## Calculated formation energy and density of states near the Fermi level of crystals of space group P3m1

Calculations with PBE in VASP 6.6.1 were made for 18 crystals of space group P3m1, and the formation energy and density of states near the Fermi level obtained from them are listed below. The mean atomic mass was derived from the formula of each crystal rather than from the calculations.

| crystal | formation energy (eV/atom) | DOS within 0.2 eV of the Fermi level (states/eV per atom) | mean atomic mass (u) |
|---|---|---|---|
| Ge2SnPb3 | 0.22 | 0.2 | 148 |
| TaGe2Pb2C | 0.71 | 0.5 | 125 |
| Y2MgAu2Sn | -0.69 | 0.8 | 119 |
| CoCu2AuSn4 | -0.07 | 0.4 | 107 |
| InNiAgPd | 0.03 | 0.6 | 97 |
| CoPt2Mo3Si3 | -0.17 | 0.4 | 91 |
| GaInSbAs3 | -0.02 | 0.2 | 89 |
| TaVN | -0.84 | 0.5 | 82 |
| Ga3Sb2P | -0.18 | 0.1 | 81 |
| In4SbN3 | 0.18 | 0.2 | 78 |
| HfTaVN3 | -1.17 | 0.6 | 75 |
| Hf2NbMoN4 | -1.00 | 0.5 | 75 |
| Ta2Mo3CN4 | -0.58 | 0.4 | 72 |
| HfTiNbN3 | -1.50 | 0.4 | 60 |
| WSiN2 | -0.56 | 0.1 | 60 |
| CaAl2InAs | -0.25 | 0.4 | 57 |
| Zr2NbCN2 | -1.34 | 0.3 | 53 |
| Al3AsN2 | -0.71 | 0.2 | 31 |

The mean atomic mass and the formation energy went largely together: a higher mean atomic mass usually came with a higher formation energy. This did not hold for Y2MgAu2Sn and In4SbN3. The mean atomic mass of Y2MgAu2Sn was higher (119 u against 78 u), while its formation energy was lower (-0.69 eV/atom against 0.18 eV/atom). The highest formation energy in the table was that of TaGe2Pb2C, 0.71 eV/atom, and the lowest was that of HfTiNbN3, -1.50 eV/atom. Averaged over the 3 crystals that contain niobium, the formation energy came to -1.28 eV/atom, against -0.27 eV/atom for the remaining crystals.